# Density of states near the Fermi level, mean nearest-neighbour distance and formation energy of crystals that contain tin

In the following table, 11 crystals that contain tin are compared by their density of states near the Fermi level, mean nearest-neighbour distance and formation energy. These values come from calculations with PBEsol in VASP.

```json
[
  {"crystal": "ZnSnB4 (Pmmm)", "DOS within 0.2 eV of the Fermi level (states/eV per atom)": 0.22, "mean nearest-neighbour distance (Å)": 2.039, "formation energy (eV/atom)": 0.477},
  {"crystal": "BaCr2SnO6 (P4/mmm)", "DOS within 0.2 eV of the Fermi level (states/eV per atom)": 0.50, "mean nearest-neighbour distance (Å)": 2.062, "formation energy (eV/atom)": -2.004},
  {"crystal": "Nb2SnPbO6 (P4/mmm)", "DOS within 0.2 eV of the Fermi level (states/eV per atom)": 0.41, "mean nearest-neighbour distance (Å)": 2.179, "formation energy (eV/atom)": -2.065},
  {"crystal": "ZrGeSnC (P3m1)", "DOS within 0.2 eV of the Fermi level (states/eV per atom)": 0.53, "mean nearest-neighbour distance (Å)": 2.261, "formation energy (eV/atom)": 0.396},
  {"crystal": "Hf4Sn2CN (P-3m1)", "DOS within 0.2 eV of the Fermi level (states/eV per atom)": 0.35, "mean nearest-neighbour distance (Å)": 2.440, "formation energy (eV/atom)": -1.033},
  {"crystal": "NiPdSn2 (Pmc2_1)", "DOS within 0.2 eV of the Fermi level (states/eV per atom)": 0.27, "mean nearest-neighbour distance (Å)": 2.574, "formation energy (eV/atom)": -0.409},
  {"crystal": "PtSnSb (Pmn2_1)", "DOS within 0.2 eV of the Fermi level (states/eV per atom)": 0.32, "mean nearest-neighbour distance (Å)": 2.653, "formation energy (eV/atom)": -0.480},
  {"crystal": "Cu2Ag3AuSn2 (R3m)", "DOS within 0.2 eV of the Fermi level (states/eV per atom)": 0.25, "mean nearest-neighbour distance (Å)": 2.787, "formation energy (eV/atom)": 0.041},
  {"crystal": "NaAg4Sn2 (R-3m)", "DOS within 0.2 eV of the Fermi level (states/eV per atom)": 0.39, "mean nearest-neighbour distance (Å)": 2.852, "formation energy (eV/atom)": -0.028},
  {"crystal": "AuSn2Sb (P-3m1)", "DOS within 0.2 eV of the Fermi level (states/eV per atom)": 0.46, "mean nearest-neighbour distance (Å)": 2.902, "formation energy (eV/atom)": -0.071},
  {"crystal": "YCdSn2 (Amm2)", "DOS within 0.2 eV of the Fermi level (states/eV per atom)": 0.59, "mean nearest-neighbour distance (Å)": 3.017, "formation energy (eV/atom)": -0.327}
]
```

Looking at the mean nearest-neighbour distance, the two ends of the range are YCdSn2 with 3.017 Å and ZnSnB4 with 2.039 Å. No clear tendency links the density of states near the Fermi level to the mean nearest-neighbour distance in these results.